Calculated maximum gap near the Fermi level and distance to the site's neighbours of aluminium-doped crystals

The values in this table come from PBE calculations in VASP and cover the maximum gap near the Fermi level and distance to the site's neighbours of 16 aluminium-doped crystals.

| crystal | crystal structure | defect | max. gap near the Fermi level (eV) | mean distance to neighbours (Å) |
|---|---|---|---|---|
| CdTe | wurtzite | Al-doped, cell of 36 atoms | 0.600 | 2.7075 |
| ZnTe | zinc blende | Al-doped, cell of 32 atoms | 1.011 | 2.7064 |
| HfSnSe2S2 | C2 | Al-doped, cell of 30 atoms | 0.639 | 2.3333 |
| ZnS | P6_3mc | Al-doped, cell of 32 atoms | 1.939 | 2.3171 |
| Sc2InN3 | P-3m1 | Al-doped, cell of 36 atoms | 0.518 | 2.1590 |
| MgZnO2 | R-3m | Al-doped, cell of 28 atoms | 2.340 | 2.0065 |
| SiC | wurtzite | Al-doped, cell of 36 atoms | 2.266 | 1.9926 |
| Ge3N4 | Fd-3m | Al-doped, cell of 28 atoms | 1.905 | 1.9246 |
| Ge2SnN4 | Cc | Al-doped, cell of 28 atoms | 0.738 | 1.9214 |
| MgZn4O5 | R3m | Al-doped, cell of 30 atoms | 0.733 | 1.8192 |
| MgZn5O6 | P3m1 | Al-doped, cell of 36 atoms | 0.764 | 1.8170 |
| MgZnCd2O4 | P3m1 | Al-doped, cell of 32 atoms | 0.253 | 1.8140 |
| MgZn3O4 | Amm2 | Al-doped, cell of 32 atoms | 1.444 | 1.8126 |
| ZnO | zinc blende | Al-doped, cell of 32 atoms | 0.673 | 1.8122 |
| ZnSiN2 | R3m | Al-doped, −1.6% biaxial strain in the (0001) plane, cell of 28 atoms | 0.997 | 1.7968 |
| SiO2 | C2 | Al-doped, cell of 24 atoms | 5.387 | 1.7515 |

The distance to the site's neighbours ranges from 1.7515 Å for Al-doped SiO2 to 2.7075 Å for Al-doped CdTe. The maximum gap near the Fermi level does not follow the distance to the site's neighbours in any clear way here. The 7 crystals that contain oxygen have a mean distance to the site's neighbours of 1.8333 Å, the others a mean of 2.2065 Å.